Each row is one of 10 sheets that contain rhenium. The columns hold mean nearest-neighbour distance, energy above the bulk and layer spacing. The values come from PBE+D3(BJ) calculations run in GPAW.

```
crystal,form,mean nearest-neighbour distance (Å),energy above the bulk (J/m²),layer spacing (Å)
ReSeS,4 layers,2.437,0.774,6.331
ReTeS,2 layers,2.502,0.712,6.634
VReTeS3,2 layers,2.405,0.678,6.304
ReW2S6,2 layers,2.402,0.617,6.049
ReWS4,2 layers,2.391,0.602,6.045
ReWMo2S8,2 layers,2.391,0.590,6.012
ReMoS4,2 layers,2.386,0.585,6.029
TaReS4,3 layers,2.402,0.572,6.052
NbReWS6,2 layers,2.402,0.559,6.054
Re3S4Cl,2 layers,2.377,0.397,7.984
```

The mean nearest-neighbour distance ranges from 2.377 Å for Re3S4Cl to 2.502 Å for ReTeS. Crystals with a larger mean nearest-neighbour distance mostly have a higher energy above the bulk as well. Compare TaReS4 with ReWS4. The mean nearest-neighbour distance of TaReS4, 2.402 Å, is larger than the 2.391 Å of ReWS4. The energy above the bulk of TaReS4, 0.572 J/m², is lower than the 0.602 J/m² of ReWS4. This goes against the tendency.